Calculated Fermi velocity, density of states near the Fermi level and lattice parameter a for crystals of space group R-3m

For 8 crystals of space group R-3m, we compute the Fermi velocity, density of states near the Fermi level and lattice parameter a with rSCAN, using GPAW, and collect the results in the table below. The formula of each crystal fixes its mean atomic mass, so this column is not a result of the calculations.

<table>
<tr><th>crystal</th><th>mean Fermi velocity (×10⁵ m/s)</th><th>DOS within 0.2 eV of the Fermi level (states/eV per atom)</th><th>a (Å)</th><th>mean atomic mass (u)</th></tr>
<tr><td>AlGa</td><td>15.10</td><td>0.376</td><td>2.9358</td><td>48.4</td></tr>
<tr><td>TiTaC2</td><td>7.15</td><td>0.280</td><td>3.1115</td><td>63.2</td></tr>
<tr><td>TaVC2</td><td>5.03</td><td>0.396</td><td>3.0679</td><td>64.0</td></tr>
<tr><td>NiRu</td><td>4.06</td><td>1.194</td><td>2.5977</td><td>79.9</td></tr>
<tr><td>HfTaC2</td><td>7.92</td><td>0.262</td><td>3.2070</td><td>95.9</td></tr>
<tr><td>RuMo</td><td>5.82</td><td>0.977</td><td>2.7410</td><td>98.5</td></tr>
<tr><td>IrRu</td><td>7.21</td><td>0.882</td><td>2.6902</td><td>146.6</td></tr>
<tr><td>AuPt</td><td>6.97</td><td>0.530</td><td>2.8394</td><td>196.0</td></tr>
</table>

As a rule, the table shows a smaller lattice parameter a for crystals whose density of states near the Fermi level is higher. TaVC2 does not follow this trend. Its density of states near the Fermi level is higher than that of AlGa (0.396 states/eV per atom against 0.376 states/eV per atom), but its lattice parameter a is larger (3.0679 Å against 2.9358 Å). The mean density of states near the Fermi level is 1.018 states/eV per atom for the 3 crystals that contain ruthenium, compared with 0.369 states/eV per atom for the rest of the table. The highest density of states near the Fermi level we find is that of NiRu, 1.194 states/eV per atom, and the lowest density of states near the Fermi level is that of HfTaC2, 0.262 states/eV per atom.